For this exercise we took 12 crystals of space group C2/m and calculated their density, formation energy and mean nearest-neighbour distance with PET-MAD-S 1.6, using UPET. The results are in the table.

```
crystal,density (g/cm³),formation energy (eV/atom),mean nearest-neighbour distance (Å)
Cu3SbTe4,7.12,0.01,2.689
MgZn,4.22,-0.08,2.740
GeSnTe2,6.22,-0.13,3.004
Sr2ZrAs4C,5.52,-0.20,2.762
Hf4CdPd,12.67,-0.27,2.934
CaCu2Sn2,6.36,-0.34,2.677
WMoN2,12.79,-0.41,2.169
Hf2Ti6CN3,7.30,-1.26,2.120
Sc4BN5,4.16,-1.38,2.075
Ti4MoN5,6.19,-1.67,2.101
Zr6CN5,7.08,-1.86,2.291
Zr2HfN3,9.30,-1.96,2.260
```

As a rule, a higher formation energy went along with a larger mean nearest-neighbour distance in this table. The rule was a tendency, and it had exceptions. Not all crystals followed this. Compared with Hf4CdPd, Cu3SbTe4 had a higher formation energy, 0.01 eV/atom against -0.27 eV/atom, and still a smaller mean nearest-neighbour distance, 2.689 Å against 2.934 Å. Of all the crystals, GeSnTe2 had the largest mean nearest-neighbour distance (3.004 Å), while Sc4BN5 had the smallest (2.075 Å).